**Crystals of four elements: degree of spin polarisation near the Fermi level, density of states near the Fermi level and net spin moment per atom**

SIESTA 5.4.2 was used with revPBE for all entries. The table holds degree of spin polarisation near the Fermi level, density of states near the Fermi level and net spin moment per atom. It covers 9 crystals of four elements. Before these calculations, the structures were relaxed. The method for that step was PBE.

\begin{tabular}{lrrr}
\hline
crystal & degree of spin polarisation (\%) & DOS within 0.2 eV of the Fermi level (states/eV per atom) & net moment per atom (μB) \\
\hline
MnFeBi2O6 (R3) & 70.7 & 0.5 & 0.7 \\
Sc2Fe2N3Cl3 (P-6m2) & 72.3 & 0.6 & 0.7 \\
Sc2Mn2N3Cl3 (P-6m2) & 65.4 & 0.2 & 0.7 \\
HfCr2AlN4 (P2/m) & 49.3 & 0.2 & 0.6 \\
La2MnCoO6 (Fm-3m) & 83.8 & 0.5 & 0.6 \\
ZrHfCr2N4 (P2/m) & 69.5 & 0.2 & 0.5 \\
K2RuBr3Cl3 (R3m) & 100.0 & 0.6 & 0.2 \\
Sr2HfRuO6 (I4/m) & 99.0 & 0.3 & 0.2 \\
Sr2TiRuO6 (I4/m) & 74.1 & 0.3 & 0.2 \\
\hline
\end{tabular}

Compare the density of states near the Fermi level with the degree of spin polarisation near the Fermi level. Crystals with a higher density of states near the Fermi level mostly have a higher degree of spin polarisation near the Fermi level too. This is a tendency, not a rule. Sc2Fe2N3Cl3 and Sr2HfRuO6 break this trend. Sc2Fe2N3Cl3 has the higher density of states near the Fermi level of the two, 0.6 states/eV per atom against 0.3 states/eV per atom. Yet its degree of spin polarisation near the Fermi level is lower: 72.3 % against 99.0 %. Averages help here. The 3 crystals that contain ruthenium reach a mean degree of spin polarisation near the Fermi level of 91.0 %. The rest give a mean of 68.5 %. The top value of the degree of spin polarisation near the Fermi level belongs to K2RuBr3Cl3: 100.0 %. The bottom value belongs to HfCr2AlN4: 49.3 %.